# Computed volume per atom and density for crystals of space group P-6m2

For 17 crystals of space group P-6m2, we calculated the volume per atom and density with PBE, using VASP 6.6.1. The results are collected in the table below. The mean atomic mass needs no calculation, since it follows from the chemical formula alone.

```
crystal,volume per atom (Å³),density (g/cm³),mean atomic mass (u)
LiSi2B3,12.4,2.1,16
K5Au,69.6,1.6,65
In2Te2O,39.3,4.2,100
KAl2As2,27.3,3.0,49
Ru5Mo,14.1,11.8,100
BeB,7.1,2.3,10
RbNa3Te2,31.6,3.6,68
MgF3,12.1,2.8,20
FePt2,17.7,14.0,149
Nb2Te,21.0,8.3,104
GaSb5,26.3,7.2,113
Lu3Sc2O,23.7,7.4,105
B2N,10.4,1.9,12
CrSiS,14.9,4.2,37
ZrIn2Te2,51.8,3.7,115
Zn5O,14.0,6.8,57
Ge3SbSe,24.5,5.7,84
```

- Crystals with a higher density tend to have a higher mean atomic mass as well, although the trend is not strict.
- Ru5Mo runs against this trend. Its density is higher than that of ZrIn2Te2 (11.8 g/cm³ against 3.7 g/cm³), yet its mean atomic mass is lower (100 u against 115 u).
- For ZrIn2Te2 the mean atomic mass is higher than for Ru5Mo, yet its density is lower. The reason is the volume per atom, which is 51.8 Å³ for ZrIn2Te2 and 14.1 Å³ for Ru5Mo. As density is the mean atomic mass divided by this volume, the extra room taken by the atoms of ZrIn2Te2 more than offsets their greater mass.
- One more departure from the trend concerns MgF3 and K5Au, where the crystal with the higher density, MgF3 at 2.8 g/cm³ against 1.6 g/cm³, does not have the expected mean atomic mass: its value of 20 u is lower than the 65 u found for K5Au.
- The density of K5Au is below that of MgF3 even though the atoms of K5Au are heavier on average. This is explained by the volume per atom of 69.6 Å³ for K5Au, compared with 12.1 Å³ for MgF3, since the density is the mean atomic mass over the volume per atom.
- The highest density in the table belongs to FePt2 (14.0 g/cm³), and the lowest to K5Au (1.6 g/cm³).